For 8 sheets that contain gallium, the minimum direct gap, ionisation energy and electron affinity were calculated with HSE06@PBE using GPAW 26.7.0, and the results are given in the table. The calculations were carried out on structures that had already been relaxed with PBE+D3(BJ).

| crystal | form | minimum direct gap (eV) | ionisation energy (eV) | electron affinity (eV) |
|---|---|---|---|---|
| Li3AlGa2S6 | 2 layers | 3.41 | 7.50 | 4.187 |
| GaTeCl | 2 layers | 3.06 | 6.98 | 4.037 |
| GaS | turned 180°, S over S | 3.31 | 6.57 | 3.567 |
| Ga3SeS2 | single layer | 3.21 | 6.56 | 3.462 |
| GaSe | turned 180°, Se over Se | 2.50 | 6.04 | 3.583 |
| Ga3Se2S | 2 layers | 2.41 | 6.03 | 3.617 |
| Ga2In2TeS3 | 2 layers | 1.74 | 5.82 | 4.073 |
| GaTe | turned 180°, Te over a hollow | 1.81 | 5.05 | 3.689 |

Values of the ionisation energy range from 5.05 eV for GaTe to 7.50 eV for Li3AlGa2S6. In most cases, the ionisation energy is higher where the minimum direct gap is larger. One deviation is seen for GaS compared with GaTeCl: the minimum direct gap is larger for GaS (3.31 eV) than for GaTeCl (3.06 eV), whereas the ionisation energy of GaS (6.57 eV) is lower than that of GaTeCl (6.98 eV).